Listed below are 17 crystals that contain silicon with their maximum zone-centre phonon frequency without LO shift, Young's modulus and transverse speed of sound. The values were calculated in SevenNet at the SevenNet-l3i5 level.

```
crystal               max. phonon at Γ, no LO shift (cm⁻¹)  Young's modulus (GPa)  transverse speed of sound (km/s)
CoNiMoSi6 (I4mm)                                     422.3                  114.9                              2.87
Y2Si2Se7 (C2/m)                                      448.6                   42.0                              1.98
HfTaSi (Pnma)                                        379.2                  156.3                              2.21
ZrSi4C5 (I-4)                                        763.6                  230.0                              4.80
SiGeAs2O (Cc)                                        760.1                   29.5                              1.77
CrMoSiC (R3m)                                        588.0                  126.4                              2.64
HfCoSi2 (Pmma)                                       437.0                  164.8                              2.78
Cu3Si4O12 (Im-3)                                     780.1                  345.8                              5.24
VCo2PtSi2 (P2_1/m)                                   394.2                  162.9                              2.51
SiC (rock salt)                                      249.5                  467.1                              6.85
Zn4SiSnO8 (F-43m)                                    718.1                  107.5                              2.60
Ba2Si (antifluorite)                                  71.2                   23.0                              1.50
Si2Ge3Sn (P3m1)                                      332.4                   74.9                              2.52
ZrHf3Si8 (Amm2)                                      410.6                  179.1                              3.15
Ni6Ir2Si7Ge (Pm)                                     400.7                  138.7                              2.51
Cd4SiGeO8 (P3m1)                                     864.0                   60.9                              1.96
TiNbW2Si4 (Pmm2)                                     376.9                  148.4                              2.54
```

No clear relation between the transverse speed of sound and the maximum zone-centre phonon frequency without LO shift was seen in this table. The maximum zone-centre phonon frequency without LO shift ranged from 71.2 cm⁻¹ for Ba2Si to 864.0 cm⁻¹ for Cd4SiGeO8.